# How crystals that contain molybdenum compare in densities of states near the Fermi level

Using VASP 6.6.1 and r2SCAN+rVV10, we calculated the densities of states near the Fermi level for 10 crystals that contain molybdenum, and the table shows the results. Before these calculations, the structures had been relaxed with r2SCAN. One property here is not a result of the calculations at all: the mean atomic mass follows from the formula alone. Whether all of these crystals can be made remains an open question that calculations of this kind do not answer, and some exist only on paper.

```
crystal              DOS within 0.2 eV of the Fermi level (states/eV per atom)  mean atomic mass (u)
TaPt2Mo5 (P-4m2)                                                           1.0                131.36
TaCo3Ru3Mo (P-4m2)                                                         0.8                 94.61
Zr2Ru3MoSi3 (Amm2)                                                         0.5                 73.98
HfMoCN (R3m)                                                               0.4                 75.11
Hf2Ru3MoSi3 (Amm2)                                                         0.6                 93.38
TaWMo2P4 (Pmm2)                                                            0.4                 85.07
WMo (Cmm2)                                                                 0.5                139.90
ZrTaMoSi6 (P2)                                                             0.3                 59.63
MoP2 (Cmc2_1)                                                              0.2                 52.63
ZrMo2 (cubic Laves)                                                        0.5                 94.37
```

Of all the crystals here, TaPt2Mo5 has the highest density of states near the Fermi level (1.0 states/eV per atom) and MoP2 the lowest (0.2 states/eV per atom). There is a clear tendency here for a higher density of states near the Fermi level to come with a higher mean atomic mass. Compare TaCo3Ru3Mo with WMo. TaCo3Ru3Mo has a higher density of states near the Fermi level, 0.8 states/eV per atom against 0.5 states/eV per atom, and still its mean atomic mass, at 94.61 u, is lower than that of WMo, at 139.90 u. A further case involves Zr2Ru3MoSi3 and TaWMo2P4: although Zr2Ru3MoSi3 has the higher density of states near the Fermi level, 0.5 states/eV per atom to the 0.4 states/eV per atom of TaWMo2P4, the mean atomic mass of Zr2Ru3MoSi3 is lower, 73.98 u against 85.07 u.